The substitution energy and distance to the site's neighbours of 11 point defects in crystals that contain yttrium are given in the table. All of them were obtained from calculations with PET-OMAD-S in UPET.

```
crystal,crystal structure,defect,substitution energy (eV),mean distance to neighbours (Å)
Y2Sc2AlN5,R3m,"Ca-doped, cell of 30 atoms",2.030,2.41
YAl2Ge2,P-3m1,"Bi-doped, cell of 30 atoms",1.371,2.78
YNbN2,P6_3/mmc,"V-doped, cell of 32 atoms",1.169,2.19
Y2PN,R-3m,"La-doped, cell of 28 atoms",1.086,2.70
YB2C2,P4/mbm,"La-doped, cell of 40 atoms",1.070,2.75
YB4,P4/mbm,"Zr-doped, cell of 40 atoms",0.957,2.78
Y2ScInN4,C2/m,"Sn-doped, cell of 32 atoms",0.257,2.30
Y2Ga8Cu,P4/mmm,"Ge-doped, cell of 33 atoms",0.028,3.00
Y2CoAgBi2,R3m,"La-doped, cell of 24 atoms",-0.076,2.60
YSc2N3,P-3m1,"Hf-doped, cell of 36 atoms",-1.169,2.23
Y2CoAgSb2,R3m,"Pt-doped, cell of 24 atoms",-1.621,2.82
```

The distance to the site's neighbours is largest for Ge-doped Y2Ga8Cu (3.00 Å) and smallest for V-doped YNbN2 (2.19 Å). Knowing the substitution energy of a crystal here tells you little about its distance to the site's neighbours. The 5 crystals that contain nitrogen have a mean distance to the site's neighbours of 2.37 Å, the others one of 2.79 Å.

The defect energies are for neutral defects, with atoms exchanged against the pure elements.